**Calculated elastic constant C44, elastic constant C33 and maximum zone-centre phonon frequency without LO shift for crystals that contain sulfur**

Calculated elastic constant C44, elastic constant C33 and maximum zone-centre phonon frequency without LO shift of 11 crystals that contain sulfur (PET-OMat-S+D3(BJ), UPET 0.3.1).

```
crystal            C44 (GPa)  C33 (GPa)  max. phonon at Γ, no LO shift (cm⁻¹)
Zn3HgSeS3 (R3m)        21.60        117                                301.32
Cd3HgSeS3 (P3m1)       13.55         87                                289.01
LiBS2 (I-42d)          55.42         85                                697.32
Ba3Se2S (P-6m2)        24.65         78                                238.22
Mg5TeSe2S2 (R3m)       13.19         77                                379.59
Cd3TeSeS (P3m1)        11.91         76                                280.89
PbBi6S10 (R-3m)        19.67         45                                263.93
SiS2 (CdI2 type)       10.08         42                                573.58
ZrSnSe2S2 (P-3m1)      13.94         39                                338.34
PtSn2SeS5 (P3m1)       11.66         31                                343.46
CdSnS2 (R3m)            0.25         23                                299.95
```

Where the elastic constant C33 is higher, the elastic constant C44 is mostly higher as well. The trend does not hold for Cd3TeSeS and ZrSnSe2S2. Cd3TeSeS has the higher elastic constant C33, 76 GPa against 39 GPa, but its elastic constant C44 is lower, 11.91 GPa against 13.94 GPa. LiBS2 has the highest elastic constant C44 (55.42 GPa), CdSnS2 the lowest elastic constant C44 (0.25 GPa).

Some of these crystals exist only on paper, and calculations of this kind do not show which can be made.